Defect formation energy and maximum gap near the Fermi level in a set of point defects in crystals that contain sulfur

All 9 point defects in crystals that contain sulfur in the table were run with PBE+D3(BJ) in Quantum ESPRESSO, and the columns give defect formation energy and maximum gap near the Fermi level.

\begin{tabular}{lrrrr}
\hline
crystal & crystal structure & defect & defect formation energy (eV) & max. gap near the Fermi level (eV) \\
\hline
InS & R3m & In vacancy (site 2 of 2), cell of 27 atoms & 1.611 & 0.961 \\
Sb2S3 & C2/m & Sb vacancy (5-fold site), cell of 29 atoms & 1.814 & 0.903 \\
Ga3InSe3S & P3m1 & Ga interstitial, cell of 33 atoms & 1.502 & 0.725 \\
SnSeS & P3m1 & Se-on-Sn antisite (next to 6 Se), cell of 36 atoms & 1.428 & 0.635 \\
Sn2SeS3 & P3m1 & S vacancy (site 2 of 3), −1\% biaxial strain in the (0001) plane, cell of 23 atoms & 1.840 & 0.611 \\
GeS2 & P4\_2/nmc & Ge-on-S antisite, cell of 24 atoms & 2.542 & 0.606 \\
In2SeS & P-6m2 & S-on-In antisite (next to 1 In and 3 S), +0.8\% biaxial strain in the (0001) plane, cell of 32 atoms & 2.345 & 0.580 \\
CuBiSCl2 & Cmcm & S vacancy, cell of 29 atoms & 2.858 & 0.578 \\
Sn2Se3S & P3m1 & Sn vacancy (next to 6 Se), cell of 23 atoms & 2.759 & 0.335 \\
\hline
\end{tabular}

The largest maximum gap near the Fermi level in the table belongs to the In vacancy in InS at 0.961 eV, and the smallest to the Sn vacancy in Sn2Se3S at 0.335 eV. There is a tendency for maximum gap near the Fermi level and defect formation energy to move in opposite directions: where the maximum gap near the Fermi level is larger, the defect formation energy is usually lower. Compare the In vacancy in InS with the Se-on-Sn antisite in SnSeS: the In vacancy in InS has the larger maximum gap near the Fermi level, 0.961 eV against 0.635 eV, while its defect formation energy of 1.611 eV is higher than the 1.428 eV of the Se-on-Sn antisite in SnSeS. The S vacancy in Sn2SeS3 and the Ge-on-S antisite in GeS2 have nearly the same maximum gap near the Fermi level (0.611 eV and 0.606 eV), yet their defect formation energy differs clearly, 1.840 eV against 2.542 eV. Splitting the table, the 3 crystals that contain tin average 0.527 eV in maximum gap near the Fermi level, and the others 0.726 eV.

All defects here are neutral, with energies given for atoms exchanged with the pure elements.